# Crystals that contain germanium: calculated degree of spin polarisation near the Fermi level and density of states near the Fermi level

I ran PBEsol calculations in VASP 6.6.1 for 14 crystals that contain germanium, and the table below gives the degree of spin polarisation near the Fermi level and density of states near the Fermi level that came out of them. Unlike the other columns, the mean atomic mass was not calculated but simply taken from the formula.

| crystal | degree of spin polarisation (%) | DOS within 0.2 eV of the Fermi level (states/eV per atom) | mean atomic mass (u) |
|---|---|---|---|
| Mn2CdGeO6 (P-3m1) | 10.14 | 0.36 | 39.09 |
| SmCrGe3 (P6_3/mmc) | 87.78 | 2.30 | 84.05 |
| GdFeCoGe2 (I-4m2) | 8.49 | 0.58 | 83.46 |
| Mn2Co2SiGe (P-6m2) | 14.83 | 0.80 | 54.74 |
| Mn6GePb (P-6m2) | 21.33 | 1.05 | 76.18 |
| Co3IrSi3Ge (Pm) | 22.24 | 0.46 | 65.74 |
| La2CoGeO6 (P4/mmm) | 69.22 | 0.27 | 50.54 |
| ErAl2Ge2 (P-3m1) | 92.54 | 2.32 | 73.30 |
| CaCoNiGe2 (I-4m2) | 2.58 | 0.65 | 60.59 |
| Mn2FeGe (Ama2) | 9.04 | 0.79 | 59.59 |
| CrGe2S3 (Immm) | 99.67 | 0.26 | 48.91 |
| LaVGe4 (F222) | 12.01 | 0.67 | 80.06 |
| CrFeGe (P6_3/mmc) | 19.30 | 0.84 | 60.16 |
| Mn3GeC (Pm-3m) | 35.25 | 0.64 | 49.89 |

The highest degree of spin polarisation near the Fermi level belongs to CrGe2S3 and the lowest degree of spin polarisation near the Fermi level belongs to CaCoNiGe2, with values of 99.67 % and 2.58 %. I looked for a link between the degree of spin polarisation near the Fermi level and the mean atomic mass, but within this table there is none that stands out. Averaged over the 3 crystals that contain chromium, the degree of spin polarisation near the Fermi level is 68.92 %, compared with 27.06 % for the rest.